**Calculated band gaps of crystals of space group P-3m1**

For 7 crystals of space group P-3m1, the band gaps were calculated with LDA using PySCF and are given below. These calculations start from structures relaxed with r2SCAN+rVV10. The mean atomic mass requires no calculation, as the formula determines it.

```
crystal    band gap (eV)  mean atomic mass (u)
NiPtO4               0.4                  53.0
GeSnS4               0.5                  53.3
Ge2Sb2S5             0.3                  61.0
Ge2P2Te5             0.2                  93.9
Ge2Sb2Te5            0.3                 114.1
GeSnTe4              0.0                 117.0
Ge2Bi2Te5            0.6                 133.5
```

At the extremes of band gap lie Ge2Bi2Te5, with 0.6 eV, and GeSnTe4, with 0.0 eV. Across these crystals, the mean atomic mass does not follow the band gap in any evident way.